Computed minimum direct gap and ionisation energy of films with (010) faces

Calculations with vdW-DF, performed in SIESTA, yield the minimum direct gap and ionisation energy of the 10 films with (010) faces listed below. All calculations use structures relaxed beforehand with PBEsol.

| crystal | crystal structure | film | minimum direct gap (eV) | ionisation energy (eV) |
|---|---|---|---|---|
| SiGe3F(010) | – | 13 Å, H-capped, F at the surface | 0.4 | 7.136 |
| SiGe3Br(010) | – | 13 Å, H-capped, Br at the surface | 0.4 | 5.257 |
| Al3GaS6(010) | Cm | 3.6 Å | 1.7 | 5.524 |
| AlGaSe3(010) | Cm | 3.8 Å | 1.0 | 5.016 |
| Ta2O5(010) | Pmmn | 19.5 Å | 2.0 | 5.429 |
| Al2CdSnSb4(010) | Cm | 11.2 Å | 0.5 | 4.631 |
| AlGa3SbAs3(010) | Cm | 4.1 Å | 1.8 | 5.104 |
| SiGe3H(010) | – | 13 Å, H-capped, H at the surface | 0.5 | 4.486 |
| YVPb2O6(010) | Amm2 | 12.4 Å | 2.2 | 6.113 |
| SiGe3Cl(010) | – | 13 Å, H-capped, Cl at the surface | 0.4 | 5.813 |

A relation between the minimum direct gap and the ionisation energy is not apparent from these data. The highest ionisation energy in the table belongs to SiGe3F(010), with 7.136 eV, and the lowest to SiGe3H(010), with 4.486 eV.